### Results for crystals of space group I4/mcm: formation energy and net spin moment per atom

Using GPAW with PBEsol, we obtained the formation energy and net spin moment per atom of 8 crystals of space group I4/mcm, listed in the table below. No calculation was needed for the mean atomic mass, which follows from the formula.

```
crystal    formation energy (eV/atom)  net moment per atom (μB)  mean atomic mass (u)
Co2Ag                            0.80                     1.165                  75.2
CuRh2                            0.31                     0.490                  89.8
MnFe4SiB2                       -0.41                     0.979                  41.0
MnCdO3                          -1.37                     0.000                  43.1
Cs3CoBr5                        -1.45                     0.333                  95.2
Cs3NiCl5                        -1.56                     0.222                  70.5
SrMnO3                          -2.32                     0.000                  38.1
CaMnO3                          -2.33                     0.000                  28.6
```

Crystals that contain oxygen (3 in the table) reach a mean net spin moment per atom of 0.000 μB, compared with 0.638 μB for the rest. The table shows a tendency for the formation energy to rise along with the net spin moment per atom. An exception appears between Cs3NiCl5 (net spin moment per atom 0.222 μB, formation energy -1.56 eV/atom) and MnCdO3 (net spin moment per atom 0.000 μB, formation energy -1.37 eV/atom). The net spin moment per atom is larger for Cs3NiCl5, but its formation energy is lower.